## Density, mean nearest-neighbour distance and density of states near the Fermi level of crystals of space group I-4m2

For this exercise we computed the density, mean nearest-neighbour distance and density of states near the Fermi level of 7 crystals of space group I-4m2 with r2SCAN, using the unnamed code, and collected the results in the following table. Unlike the other columns, the mean atomic mass was not calculated but simply follows from the formula of each crystal.

```
crystal    density (g/cm³)  mean nearest-neighbour distance (Å)  mean atomic mass (u)  DOS within 0.2 eV of the Fermi level (states/eV per atom)
NbAl2Ni                5.9                               2.6779                 51.39                                                       0.82
SrCuPdGe2              7.0                               2.6697                 80.57                                                       0.45
BaCuRuAs2              7.0                               2.6338                 90.36                                                       0.67
Nb4CN2                 8.0                               2.1715                 58.81                                                       0.45
Ta2Mo2CN              12.6                               2.1093                 96.64                                                       0.43
RuMoN                 10.0                               2.0578                 70.34                                                       0.79
NbWO4                  8.4                               1.9916                 56.79                                                       0.23
```

The mean nearest-neighbour distance is largest for NbAl2Ni, at 2.6779 Å, and smallest for NbWO4, at 1.9916 Å. On the whole, the mean nearest-neighbour distance falls as the density rises: where the density is higher, the mean nearest-neighbour distance is usually smaller. Not every pair follows the trend. Compare Ta2Mo2CN and NbWO4: the density is 12.6 g/cm³ for Ta2Mo2CN and 8.4 g/cm³ for NbWO4, while the mean nearest-neighbour distance is 2.1093 Å and 1.9916 Å, so here the mean nearest-neighbour distance is larger for the crystal whose density is higher.